Computed density of states near the Fermi level, mean nearest-neighbour distance and density across crystals of space group P6_3/mmc that contain carbon

For 13 crystals of space group P6_3/mmc that contain carbon, the table gives the density of states near the Fermi level, mean nearest-neighbour distance and density. These are calculated values, obtained with LAK in VASP. Keep in mind that the mean atomic mass is simply worked out from the formula and is not an output of the calculations.

| crystal | DOS within 0.2 eV of the Fermi level (states/eV per atom) | mean nearest-neighbour distance (Å) | density (g/cm³) | mean atomic mass (u) |
|---|---|---|---|---|
| NbC | 0.44 | 2.165 | 6.3 | 52.46 |
| V2InC | 0.66 | 2.276 | 6.9 | 57.18 |
| GaC | 0.36 | 2.005 | 5.2 | 40.87 |
| Hf2InC | 0.23 | 2.505 | 11.1 | 120.95 |
| Ta2InC | 0.40 | 2.417 | 12.7 | 122.18 |
| AlC | 0.52 | 2.007 | 2.8 | 19.50 |
| TaC | 0.40 | 2.150 | 12.0 | 96.48 |
| Ta2PC | 0.29 | 2.323 | 12.2 | 101.22 |
| Cr2AlC | 0.66 | 2.141 | 5.3 | 35.75 |
| Nb2InC | 0.44 | 2.428 | 7.9 | 78.16 |
| VC | 0.66 | 2.011 | 4.8 | 31.48 |
| Nb2PC | 0.33 | 2.333 | 6.8 | 57.20 |
| V2PC | 0.41 | 2.170 | 5.3 | 36.22 |

- The mean nearest-neighbour distance mostly follows the mean atomic mass. Crystals whose mean atomic mass is higher generally show a larger mean nearest-neighbour distance.
- There are exceptions, TaC among them. Its mean atomic mass (96.48 u) is higher than that of V2InC (57.18 u), while its mean nearest-neighbour distance (2.150 Å) is smaller than that of V2InC (2.276 Å).
- Consider VC 2.011 Å, NbC 2.165 Å, TaC 2.150 Å. Only one element differs between neighbours, moving down a group, and the mean nearest-neighbour distance changes direction along the way.
- At 2.505 Å, Hf2InC tops the table in mean nearest-neighbour distance, while GaC sits at the bottom with 2.005 Å.